### Results for crystals of space group P3m1: elastic constant C13 and volume per atom

For 11 crystals of space group P3m1, we calculated elastic constant C13 and volume per atom with MACE-MPA-0 as implemented in MACE, and the results are collected below. The formula alone gives the mean atomic mass, so that column does not depend on the calculations.

```
crystal     C13 (GPa)  volume per atom (Å³)  mean atomic mass (u)
TaNbMo          209.5                 17.26                 123.3
LiSbSe2          14.6                 29.52                  71.7
Sr3SiS            1.4                 35.83                  64.6
Si3Ge2Sn         41.9                 23.53                  58.0
Zn6TeS5          35.9                 21.61                  56.7
Cr2WMoN4        234.8                  9.29                  55.0
HfTiVN3         172.1                 10.00                  53.2
Al6GaBAs8        45.2                 22.47                  52.6
MgZn2CdS4        38.3                 22.42                  49.5
Al3InAs2N2       65.7                 17.58                  46.7
MgCdO2           68.5                 14.51                  42.2
```

The volume per atom and the elastic constant C13 tend to move in opposite directions: where the volume per atom is larger, the elastic constant C13 is mostly lower. The tendency does not hold for Si3Ge2Sn and Zn6TeS5. The volume per atom is 23.53 Å³ for Si3Ge2Sn and 21.61 Å³ for Zn6TeS5, while the elastic constant C13 is 41.9 GPa and 35.9 GPa respectively, so the elastic constant C13 of Si3Ge2Sn is higher.